We calculated the density of states near the Fermi level and defect formation energy of 14 oxygen interstitials with r2SCAN, using GPAW. The values are collected below.

| crystal | crystal structure | defect | DOS within 0.4 eV of the Fermi level (states/eV per atom) | defect formation energy (eV) |
|---|---|---|---|---|
| Ti3AlC | Pm-3m | O interstitial, cell of 41 atoms | 0.605 | −4.25 |
| IrO2 | P4_2/mnm | O interstitial, cell of 25 atoms | 0.454 | 4.88 |
| Ti7WN8 | P-3m1 | O interstitial, cell of 33 atoms | 0.425 | 1.20 |
| NbVC2 | R-3m | O interstitial, cell of 29 atoms | 0.400 | 1.99 |
| TaNbN | P31m | O interstitial, cell of 28 atoms | 0.387 | −1.57 |
| Ir2P | antifluorite | O interstitial, cell of 25 atoms | 0.353 | 1.99 |
| Ta6CN2 | P312 | O interstitial, cell of 28 atoms | 0.328 | −1.61 |
| TaN | NiAs type | O interstitial, cell of 37 atoms | 0.279 | 1.04 |
| TaWMo2Si8 | Pmmm | O interstitial, cell of 25 atoms | 0.185 | 0.73 |
| ZrHf2CN2 | P-3m1 | O interstitial, cell of 25 atoms | 0.183 | −0.68 |
| WSi2 | I4/mmm | O interstitial, cell of 28 atoms | 0.159 | 2.25 |
| W3MoSi8 | Cmmm | O interstitial, cell of 25 atoms | 0.141 | 1.71 |
| WMoSi4 | P2_1/m | O interstitial, cell of 25 atoms | 0.138 | 1.91 |
| Ge2PbC3 | P3m1 | O interstitial, cell of 25 atoms | 0.084 | −1.33 |

The defect formation energy varies without a clear pattern when the crystals are ordered by density of states near the Fermi level. The defects are neutral, and their energies are for atoms exchanged with the pure elements.